## Net spin moment per atom and band gap on the k-point mesh for a set of crystals that contain chromium

This table gathers calculated values of net spin moment per atom and band gap on the k-point mesh for 11 crystals that contain chromium. The calculations used PBE+U and were run in VASP 6.6.1. A gap below 0.1 eV counts as zero. The mean atomic mass is set by the formula, not by the calculations.

| crystal | structure | mean atomic mass (u) | net moment per atom (μB) | gap on the k-point mesh (eV) |
|---|---|---|---|---|
| CrAl2CoO6 | R3 | 26.1 | 0.300 | 2.4 |
| Li2CrHgF7 | Ima2 | 36.3 | 0.273 | 1.9 |
| SrCrSbO4 | Pnma | 46.5 | 0.429 | 1.7 |
| VCr2O5 | Cmcm | 29.4 | 0.875 | 1.2 |
| NaCrOF3 | P2_1 | 24.7 | 0.333 | 0.8 |
| Sr2CrOF6 | Cc | 35.7 | 0.200 | 0.7 |
| Mg2CrBiO6 | Cmcm | 40.6 | 0.100 | 0.7 |
| MgCrB2O6 | R-3 | 19.4 | 0.200 | 0.4 |
| NaCr8O13 | R-3 | 29.4 | 1.045 | 0.0 |
| Cr2O3F | Amm2 | 28.5 | 0.833 | 0.0 |
| Ba2TiCrO6 | P3m1 | 47.1 | 0.200 | 0.0 |

In this table, the mean atomic mass and the net spin moment per atom show no clear relation. The net spin moment per atom is largest for NaCr8O13 (1.045 μB) and smallest for Mg2CrBiO6 (0.100 μB).

Some of the crystals considered here exist only on paper, and calculations like these cannot show whether all of them can be made.